# Electron affinity and band gap in single layers

Using r2SCAN+D3(BJ) as implemented in VASP 6.6.1, the electron affinity and band gap were computed for 12 single layers. The table summarizes these values. The crystal structures were relaxed beforehand with a different method, PBEsol.

| crystal | electron affinity (eV) | band gap (eV) |
|---|---|---|
| MgZnCl4 | 2.812 | 5.4 |
| ZnCdCl4 | 3.196 | 5.0 |
| CaZnCl4 | 3.326 | 5.0 |
| SnPb3I8 | 3.628 | 2.5 |
| GeSnPb6I16 | 3.659 | 2.4 |
| GePb3I8 | 3.715 | 2.6 |
| Si3As2P | 3.882 | 1.7 |
| GeP | 3.893 | 2.0 |
| Bi2Te3 | 4.238 | 1.3 |
| PbP | 4.721 | 0.8 |
| GeSn2Se4S2 | 5.431 | 0.8 |
| Ge5SnSe8S4 | 5.581 | 0.4 |

A larger band gap usually goes together with a smaller electron affinity in this table. The comparison of GePb3I8 with SnPb3I8 runs against this pattern. Although GePb3I8 has a larger band gap (2.6 eV versus 2.5 eV), its electron affinity of 3.715 eV is larger than that of SnPb3I8 (3.628 eV). Among the crystals in the table, MgZnCl4 has the largest band gap, at 5.4 eV, and Ge5SnSe8S4 the smallest, at 0.4 eV.